# Films with (110) faces: minimum direct gap, surface energy and mean nearest-neighbour distance

Listed here are minimum direct gap, surface energy and mean nearest-neighbour distance for 12 films with (110) faces. They were obtained from calculations with the unnamed code at the HSE06 level.

```
crystal,crystal structure,film,minimum direct gap (eV),surface energy (J/m²),mean nearest-neighbour distance (Å)
LaTaO4(110),Cmc2_1,3.8 Å,5.58,0.726,1.953
ZrO2(110),P2_1/c,7.3 Å,5.42,1.290,2.014
LaNbO4(110),C2/c,14.6 Å,5.33,0.956,1.944
ScTaO4(110),P2/c,7.3 Å,5.12,1.434,1.879
TiO2(110),Pbcn,3.5 Å,5.02,0.663,1.776
NbBiO4(110),Cmc2_1,11.3 Å,3.96,0.428,1.966
Ti3Pb2O8(110),C2/m,16.0 Å,3.70,0.539,1.947
MgZnTe2(110),I-42d,6.7 Å,2.91,0.327,2.641
HfCu2Se3(110),C2/m,3.7 Å,2.14,0.318,2.372
In2GeTe(110),I-42d,4.5 Å,1.84,0.349,2.684
Ga2GeTe(110),I-42d,4.2 Å,1.77,0.448,2.495
Sr2ZnAsP(110),Cmc2_1,12.2 Å,1.25,0.901,2.637
```

A larger minimum direct gap mostly goes with a smaller mean nearest-neighbour distance in this set. The tendency does not hold for LaTaO4(110) compared with TiO2(110). With a larger minimum direct gap (5.58 eV, against 5.02 eV for TiO2(110)), LaTaO4(110) has a larger mean nearest-neighbour distance, 1.953 Å against 1.776 Å. Splitting the table by whether the crystals contain oxygen gives mean minimum direct gaps of 4.88 eV for those 7 crystals and 1.98 eV for the others. In this table the minimum direct gap is largest for LaTaO4(110) and smallest for Sr2ZnAsP(110), with values of 5.58 eV and 1.25 eV.